Minimum optical phonon frequency and mean nearest-neighbour distance, crystals of three elements

12 crystals of three elements with their minimum optical phonon frequency and mean nearest-neighbour distance, calculated with PET-OMAD-S in UPET 0.3.1.

| crystal | structure | min. optical phonon at Γ (cm⁻¹) | mean nearest-neighbour distance (Å) |
|---|---|---|---|
| TiTaSi | P4/nmm | 141 | 2.594 |
| Si4Ge5Sn | Imm2 | 50 | 2.416 |
| Ti3WSi4 | Pmmm | -63 | 2.550 |
| LiPd2As | Heusler | 99 | 2.618 |
| HfSi5N8 | I-4 | 80 | 1.758 |
| AgW2O6 | Fm-3m | -36 | 2.014 |
| Ga4Te3Se3 | C2 | 42 | 2.488 |
| PdRuO2 | R-3m | 123 | 2.009 |
| InAuPd | half-Heusler | 115 | 2.703 |
| Mg6GaSb | P-6m2 | 87 | 3.070 |
| Zn3HgS4 | Pm | 32 | 2.342 |
| Ag6SiSb | Pmm2 | 43 | 2.833 |

Minimum optical phonon frequency ranges from -63 cm⁻¹ for Ti3WSi4 to 141 cm⁻¹ for TiTaSi. In this table, minimum optical phonon frequency does not follow mean nearest-neighbour distance in any clear way. Phonon frequencies listed as negative are imaginary. Where they occur, the structure is not stable in this form.